Calculated values: mean nearest-neighbour distance and surface energy of films with (11-20) faces

Below, 12 films with (11-20) faces with their mean nearest-neighbour distance and surface energy, each value calculated at the PET-OMAD-S+D3(BJ) level in UPET 0.3.1.

| crystal | crystal structure | film | mean nearest-neighbour distance (Å) | surface energy (J/m²) |
|---|---|---|---|---|
| SrIn2P2(11-20) | P6_3/mmc | 6.1 Å | 2.5896 | 1.134 |
| Zn2Cd2TeS3(11-20) | P3m1 | 10.1 Å | 2.3822 | 0.420 |
| InN(11-20) | wurtzite | 5.4 Å | 2.0831 | 1.812 |
| YScAlN3(11-20) | P3m1 | 4.8 Å | 2.0564 | 3.077 |
| GaP(11-20) | wurtzite | 3.8 Å | 2.2856 | 0.973 |
| CdPbTeSe(11-20) | P3m1 | 4.6 Å | 2.6900 | 0.347 |
| CuScO2(11-20) | R-3m | 9.6 Å | 1.8572 | 1.480 |
| Cd2SeS(11-20) | R3m | 8.4 Å | 2.4934 | 0.582 |
| Al2InSb3(11-20) | P3m1 | 8.8 Å | 2.6672 | 0.756 |
| MgZn2SeS2(11-20) | P3m1 | 3.9 Å | 2.2771 | 0.623 |
| Al3Ga2As3P2(11-20) | R3m | 7.9 Å | 2.3748 | 1.074 |
| MgGeSe3(11-20) | R3c | 9.9 Å | 2.4311 | 0.390 |

There is an inverse tendency between surface energy and mean nearest-neighbour distance. Where the surface energy is higher, the mean nearest-neighbour distance is mostly smaller. SrIn2P2(11-20) and MgZn2SeS2(11-20) do not fit the tendency. The surface energy of SrIn2P2(11-20) is higher (1.134 J/m² against 0.623 J/m²), while its mean nearest-neighbour distance is larger (2.5896 Å against 2.2771 Å). A further exception is Al2InSb3(11-20) against Zn2Cd2TeS3(11-20). Al2InSb3(11-20) has 0.756 J/m² for surface energy and Zn2Cd2TeS3(11-20) has 0.420 J/m², so Al2InSb3(11-20) has the higher surface energy, while the mean nearest-neighbour distance of Al2InSb3(11-20) (2.6672 Å) is larger than that of Zn2Cd2TeS3(11-20) (2.3822 Å). The surface energy of YScAlN3(11-20) is the highest in the set (3.077 J/m²), and that of CdPbTeSe(11-20) is the lowest (0.347 J/m²).